Films that contain sulfur: minimum direct gap, electron affinity and ionisation energy

This table holds calculated minimum direct gap, electron affinity and ionisation energy for 8 films that contain sulfur. The method was revPBE, and the program GPAW. Structural relaxation had been carried out earlier with PBEsol, not with the method of these calculations.

| crystal | crystal structure | film | minimum direct gap (eV) | electron affinity (eV) | ionisation energy (eV) |
|---|---|---|---|---|---|
| MgZn2CdS4(11-20) | P3m1 | 9.8 Å | 2.5 | 3.496 | 5.95 |
| CdZnS2(11-20) | P3m1 | 9.8 Å | 2.1 | 3.848 | 5.99 |
| MgZnHgS3(11-20) | P3m1 | 6.0 Å | 2.1 | 3.757 | 5.85 |
| AgGaS2(110) | I-42d | 8.0 Å | 1.9 | 4.000 | 5.84 |
| Pb2SeS(11-20) | R-3m | 4.3 Å | 1.8 | 2.804 | 4.49 |
| PbS(001) | rock salt | 5.9 Å | 1.7 | 2.589 | 4.25 |
| AlGaS3(100) | C2/m | 7.6 Å | 1.0 | 5.223 | 6.15 |
| Ge3Sn3Te3SeS2(010) | Cm | 12.4 Å | 0.8 | 3.716 | 4.49 |

A higher ionisation energy mostly goes together with a larger electron affinity in this table. Against the tendency, MgZn2CdS4(11-20) shows a higher ionisation energy than AgGaS2(110) (5.95 eV against 5.84 eV) together with a smaller electron affinity (3.496 eV against 4.000 eV). Among these crystals the electron affinity is largest for AlGaS3(100) (5.223 eV) and smallest for PbS(001) (2.589 eV).